The following 16 films with (010) faces were calculated with LDA in SIESTA. The table gives their work function and net spin moment per atom. Before the present calculations, each structure was relaxed with PBEsol.

\begin{tabular}{lrrrr}
\hline
crystal & crystal structure & film & work function (eV) & net moment per atom (μB) \\
\hline
TiVO4(010) & Cmmm & 13.0 Å & 5.497 & 0.17 \\
MnFe2Ni3B6(010) & – & 9 Å, Mn at the surface & 5.172 & 0.14 \\
Fe3Te4S2(010) & – & 9 Å, S at the surface & 5.103 & 0.00 \\
FeCo(010) & Cmme & 4.0 Å & 4.958 & 2.20 \\
MnZnCdTe3(010) & Imm2 & 6.6 Å & 4.780 & 0.82 \\
CrCo2Pd3O6(010) & C2/m & 12.8 Å & 4.768 & 0.32 \\
CrSb2(010) & Pnnm & 13.5 Å & 4.717 & 0.91 \\
Co3PdPt2O6(010) & C2/m & 8.4 Å & 4.687 & 0.14 \\
Fe3CoNiPd(010) & Amm2 & 7.3 Å & 4.582 & 1.81 \\
MnFe2Co2(010) & Imm2 & 3.5 Å & 4.582 & 2.44 \\
MnCoP(010) & Pnma & 5.1 Å & 4.555 & 0.99 \\
MnCoSi(010) & Pnma & 3.6 Å & 4.513 & 1.39 \\
NbMn(010) & Cmmm & 13.4 Å & 4.264 & 0.28 \\
Co3B(010) & Pnma & 9.8 Å & 4.096 & 0.83 \\
TiTaAl3Co(010) & Amm2 & 7.5 Å & 3.866 & 0.00 \\
FeNiB(010) & Ima2 & 10.0 Å & 3.835 & 0.76 \\
\hline
\end{tabular}

Crystals that contain oxygen, 3 in total, average 0.21 μB in net spin moment per atom, compared with 0.97 μB for the remaining ones. The data give no clear connection between net spin moment per atom and work function.